The table below gives the density, mean nearest-neighbour distance and band gap of 17 crystals that contain chlorine, all calculated with PBEsol in GPAW 26.7.0.

```json
[
  {"crystal": "HfNbCl6", "structure": "Fm-3m", "density (g/cm³)": 3.50, "mean nearest-neighbour distance (Å)": 2.4225, "band gap (eV)": 0.0},
  {"crystal": "Cd2PCl", "structure": "P3m1", "density (g/cm³)": 4.47, "mean nearest-neighbour distance (Å)": 2.5222, "band gap (eV)": 0.0},
  {"crystal": "SnPbSbCl", "structure": "Amm2", "density (g/cm³)": 6.91, "mean nearest-neighbour distance (Å)": 2.9872, "band gap (eV)": 0.0},
  {"crystal": "Cd2AsCl", "structure": "P3m1", "density (g/cm³)": 4.89, "mean nearest-neighbour distance (Å)": 2.5980, "band gap (eV)": 0.0},
  {"crystal": "CsAlBr2Cl2", "structure": "R3m", "density (g/cm³)": 3.64, "mean nearest-neighbour distance (Å)": 2.6594, "band gap (eV)": 0.8},
  {"crystal": "Ba2NCl", "structure": "R-3m", "density (g/cm³)": 4.97, "mean nearest-neighbour distance (Å)": 2.9023, "band gap (eV)": 0.9},
  {"crystal": "Li2AuCl3", "structure": "P-3m1", "density (g/cm³)": 4.88, "mean nearest-neighbour distance (Å)": 2.5893, "band gap (eV)": 1.4},
  {"crystal": "Ca6Sb3Br2Cl", "structure": "P31m", "density (g/cm³)": 3.23, "mean nearest-neighbour distance (Å)": 2.9286, "band gap (eV)": 1.4},
  {"crystal": "Cs2PdBr3Cl", "structure": "Amm2", "density (g/cm³)": 3.90, "mean nearest-neighbour distance (Å)": 2.7076, "band gap (eV)": 1.4},
  {"crystal": "GaCl3", "structure": "R-3c", "density (g/cm³)": 3.49, "mean nearest-neighbour distance (Å)": 2.3876, "band gap (eV)": 1.7},
  {"crystal": "Na2SnCl6", "structure": "Fm-3m", "density (g/cm³)": 2.71, "mean nearest-neighbour distance (Å)": 2.6543, "band gap (eV)": 2.2},
  {"crystal": "K3SiCl7", "structure": "P4/mbm", "density (g/cm³)": 2.25, "mean nearest-neighbour distance (Å)": 2.5961, "band gap (eV)": 3.2},
  {"crystal": "Li2ICl", "structure": "P3m1", "density (g/cm³)": 2.81, "mean nearest-neighbour distance (Å)": 2.4581, "band gap (eV)": 3.8},
  {"crystal": "K3Br2Cl", "structure": "P-6m2", "density (g/cm³)": 2.59, "mean nearest-neighbour distance (Å)": 3.2096, "band gap (eV)": 4.4},
  {"crystal": "KNaCl2", "structure": "P4/mmm", "density (g/cm³)": 2.08, "mean nearest-neighbour distance (Å)": 2.9796, "band gap (eV)": 4.7},
  {"crystal": "CsMgCl3", "structure": "P6_3/mmc", "density (g/cm³)": 3.18, "mean nearest-neighbour distance (Å)": 2.7122, "band gap (eV)": 5.2},
  {"crystal": "CaLi6Cl8", "structure": "Fm-3m", "density (g/cm³)": 2.18, "mean nearest-neighbour distance (Å)": 2.5946, "band gap (eV)": 5.9}
]
```

As a tendency, a larger band gap goes with a lower density. Li2AuCl3 and HfNbCl6 go against this. The band gap of Li2AuCl3 is larger (1.4 eV against 0.0 eV), but its density is higher (4.88 g/cm³ against 3.50 g/cm³). Of the crystals, 3 contain potassium. Their mean band gap is 4.1 eV, that of the others 1.8 eV.